**Effective hole mass, effective electron mass and minimum direct gap of single layers**

The following table gives calculated values of effective hole mass, effective electron mass and minimum direct gap for 8 single layers. All values were obtained with PBE in CP2K.

```
crystal     hole mass (mₑ)  electron mass (mₑ)  minimum direct gap (eV)
Bi4Sb2Te9             0.57                0.09                     0.97
InBi2SbSe6            0.73                0.19                     1.14
InBi2SbS6             0.92                0.26                     1.34
InBi2SbTe6            0.56                0.26                     0.89
CaHCl                 5.04                0.69                     4.13
Sr5SnO6               2.64                1.59                     1.35
LuBiI6                1.82                2.03                     2.91
TiO2                  2.13                2.68                     3.48
```

The table shows a broad tendency for the minimum direct gap to follow the effective electron mass: where the effective electron mass is larger, the minimum direct gap is usually larger too. LuBiI6 departs from this trend. Its effective electron mass is larger than that of CaHCl (2.03 mₑ against 0.69 mₑ), yet its minimum direct gap is smaller (2.91 eV against 4.13 eV).